Computed Fermi velocity, density, density of states near the Fermi level and minimum optical phonon frequency for crystals that contain barium

For this table we took 6 crystals that contain barium and ran PBEsol calculations in GPAW 26.7.0 to get their Fermi velocity, density, density of states near the Fermi level and minimum optical phonon frequency.

| crystal | mean Fermi velocity (×10⁵ m/s) | density (g/cm³) | DOS within 0.2 eV of the Fermi level (states/eV per atom) | min. optical phonon at Γ (cm⁻¹) |
|---|---|---|---|---|
| BaSi2 (P-3m1) | 5.830 | 4.3 | 0.38 | 142.93 |
| BaCdPt (P-6m2) | 5.538 | 8.8 | 0.38 | 51.67 |
| BaAlGe (P-6m2) | 4.476 | 4.7 | 0.55 | 56.32 |
| BaGe2 (CdI2 type) | 4.333 | 5.8 | 0.18 | 103.56 |
| BaHgBi (P-6m2) | 3.646 | 8.7 | 0.89 | −42.66 |
| BaZrN2 (R-3m) | 2.987 | 6.8 | 0.18 | 36.77 |

BaSi2 stood out with the highest Fermi velocity of the set, 5.830 ×10⁵ m/s, and BaZrN2 with the lowest Fermi velocity, 2.987 ×10⁵ m/s. There was a rough trend: a higher Fermi velocity tended to come with a higher minimum optical phonon frequency. One exception was BaCdPt against BaGe2. BaCdPt had the higher Fermi velocity (5.538 ×10⁵ m/s against 4.333 ×10⁵ m/s), yet its minimum optical phonon frequency was lower, 51.67 cm⁻¹ against 103.56 cm⁻¹.

We wrote the imaginary phonon frequencies as negative numbers in the table. Wherever one showed up, it told us the structure was not stable as it stood.